## Lattice parameter c, elastic constant C44 and formation energy in crystals of space group I-4

This table covers 10 crystals of space group I-4. For each, it gives the lattice parameter c, elastic constant C44 and formation energy. We calculated them with r2SCAN in GPAW 26.7.0.

```
crystal       c (Å)  C44 (GPa)  formation energy (eV/atom)
In2CdS4      11.156       25.0                       -0.80
Be2SiGeAs4   10.758       73.6                       -0.28
ZnBeGeSnP4   10.928       68.5                       -0.28
In2CdSe4     11.638       23.4                       -0.74
AlCuHg2Se4   11.561       28.7                       -0.52
Al4SeC2S      9.747       99.5                       -0.67
Be2SiGeP4    10.313       87.7                       -0.40
In4SeC2S     10.752       54.9                        0.00
AlCdCuHgSe4  11.560       29.7                       -0.64
Be2GeSnP4    10.657       74.3                       -0.31
```

The lowest elastic constant C44 belongs to In2CdSe4 (23.4 GPa). The highest belongs to Al4SeC2S (99.5 GPa). The elastic constant C44 and the lattice parameter c tend to move in opposite directions. A higher elastic constant C44 usually goes with a smaller lattice parameter c. An exception is Be2SiGeAs4. Its elastic constant C44 of 73.6 GPa is higher than the 54.9 GPa of In4SeC2S. Its lattice parameter c of 10.758 Å is larger than the 10.752 Å of In4SeC2S. Crystals that contain cadmium number 3. On average their elastic constant C44 is 26.0 GPa, against 69.6 GPa for the others.